## Calculated density and volume per atom for crystals of space group P3m1

Using MACE, the density and volume per atom of the 6 crystals of space group P3m1 collected in this table were computed with MACE-MPA-0. The column of mean atomic masses is derived from the formulas rather than computed.

```
crystal          density (g/cm³)  volume per atom (Å³)  mean atomic mass (u)
InSn                       7.027                27.591                116.76
Co2Pt3Ru2Si2Ge2           11.216                14.895                100.61
Ta2Mo4CN5                 10.959                10.452                 68.98
ZrHfCr2C2N2                8.392                10.530                 53.22
BaSrMnSnO6                 5.432                15.121                 49.46
Mg3SeS2                    2.434                24.562                 36.00
```

Across the table, the volume per atom ranges from 10.452 Å³ for Ta2Mo4CN5 to 27.591 Å³ for InSn. In most cases, a higher density goes together with a smaller volume per atom. This does not hold for InSn compared with BaSrMnSnO6. With a higher density, 7.027 g/cm³ versus 5.432 g/cm³, InSn nonetheless has a larger volume per atom, 27.591 Å³ versus 15.121 Å³. The higher density of InSn compared with BaSrMnSnO6 comes from the mean atomic mass alone, which is 116.76 u against 49.46 u. This heavier mass more than makes up for the larger volume per atom of InSn.

Some of these crystals exist only on paper, and calculations of this kind cannot show whether all of them can be made.